## Crystals of space group Pmm2 that contain arsenic: lattice parameter b, lattice parameter a and minimum optical phonon frequency

For 7 crystals of space group Pmm2 that contain arsenic, the lattice parameter b, lattice parameter a and minimum optical phonon frequency were calculated with PBE using Quantum ESPRESSO 7.5, and the results are collected below.

```
crystal     b (Å)  a (Å)  min. optical phonon at Γ (cm⁻¹)
CaMgAsI     4.787   4.54                               40
AlInBiAs    4.474   4.40                               40
AlInSbAs    4.398   4.35                               56
Al3GaAs2P2  3.975   3.97                               76
Al3BAs2P2   3.788   3.76                               84
InBAsP      3.737   3.63                               69
InBSbAs     4.068   3.41                               38
```

The minimum optical phonon frequency mostly falls as the lattice parameter b rises. It does not hold for CaMgAsI and InBSbAs. Here the crystal with the larger lattice parameter b, CaMgAsI (4.787 Å against 4.068 Å), is also the one whose minimum optical phonon frequency is higher (40 cm⁻¹ against 38 cm⁻¹). Averaged over the 3 crystals that contain phosphorus, the minimum optical phonon frequency is 76 cm⁻¹. For the rest it is 44 cm⁻¹.